**Crystals that contain carbon: Debye temperature, maximum zone-centre phonon frequency without LO shift, Poisson's ratio and density**

What follows is a table of 16 crystals that contain carbon. The Debye temperature, maximum zone-centre phonon frequency without LO shift, Poisson's ratio and density in it were calculated at the PET-OMAD-S level with UPET 0.3.1.

| crystal | structure | elastic Debye temperature (K) | max. phonon at Γ, no LO shift (cm⁻¹) | Poisson's ratio | density (g/cm³) |
|---|---|---|---|---|---|
| SrTiB4C4 | P4/m | 785 | 1375.58 | 0.250 | 3.90 |
| W6C5 | C2/m | 510 | 760.31 | 0.282 | 16.34 |
| Nb6CN5 | C2/m | 617 | 744.13 | 0.295 | 8.31 |
| Ge7Pb3C2 | Cm | 138 | 725.57 | 0.410 | 7.12 |
| TiW3C2N2 | P3m1 | 589 | 721.93 | 0.245 | 13.37 |
| Ti3VCN | Imm2 | 648 | 720.41 | 0.250 | 5.02 |
| HfTaC2 | R3m | 322 | 719.59 | 0.356 | 10.86 |
| HfTi3C2N2 | Pmm2 | 729 | 700.16 | 0.218 | 7.61 |
| Si5C3 | P-43m | 857 | 681.79 | 0.226 | 2.93 |
| HfVMoC2 | R3m | 473 | 675.83 | 0.298 | 9.85 |
| ZrTa6C7 | Immm | 505 | 670.21 | 0.274 | 13.42 |
| LiGaC | P6_3/mmc | 484 | 658.64 | 0.264 | 4.00 |
| TiTaNb2C2 | P3m1 | 398 | 646.64 | 0.326 | 8.99 |
| TaSi3Ge3C | P3m1 | 354 | 635.29 | 0.310 | 5.55 |
| Hf4SiC | Imma | 222 | 562.60 | 0.343 | 11.17 |
| W2SiC | P4/mmm | 304 | 494.45 | 0.395 | 13.11 |

In this set, Ge7Pb3C2 has the highest Poisson's ratio, 0.410, and HfTi3C2N2 the lowest, 0.218. Looking down the columns, crystals with a higher Debye temperature usually show a lower Poisson's ratio. For Nb6CN5 and LiGaC, the Debye temperature is 617 K and 484 K, and the Poisson's ratio is 0.295 and 0.264. Here the crystal with the higher Debye temperature has the higher Poisson's ratio, against the tendency. The 4 crystals that contain nitrogen have a mean Poisson's ratio of 0.252, and the rest have a mean of 0.311.